All values in the table are calculated results: the bulk modulus and elastic constant C11 of 9 crystals that contain strontium, obtained with PET-OMat-S in UPET.

| crystal | structure | bulk modulus (GPa) | C11 (GPa) |
|---|---|---|---|
| Sr2ZrMnO6 | P4/mmm | 139.2 | 278 |
| Sr2CrCuO4 | P4/mmm | 104.7 | 244 |
| BaSrRu2O6 | Fm-3m | 152.9 | 239 |
| Sr2PdWO6 | Fm-3m | 127.3 | 238 |
| SrNi5 | P6/mmm | 114.0 | 167 |
| Sr3GaN3 | P6_3/m | 60.3 | 107 |
| Sr2MgS3 | P-3m1 | 54.3 | 87 |
| SrSi2 | P4_332 | 58.5 | 84 |
| BaSrAl7Ge | P4mm | 53.1 | 80 |

The elastic constant C11 ranges from 80 GPa for BaSrAl7Ge up to 278 GPa for Sr2ZrMnO6. When we compare the elastic constant C11 with the bulk modulus, we see that a higher elastic constant C11 usually comes with a higher bulk modulus.

One case that goes against this is Sr2CrCuO4 compared with Sr2PdWO6. With an elastic constant C11 of 244 GPa against 238 GPa, Sr2CrCuO4 has the higher elastic constant C11, but its bulk modulus of 104.7 GPa is lower than the 127.3 GPa of Sr2PdWO6. For the 4 crystals in the table that contain oxygen, the mean elastic constant C11 comes to 250 GPa. For all the others it is 105 GPa.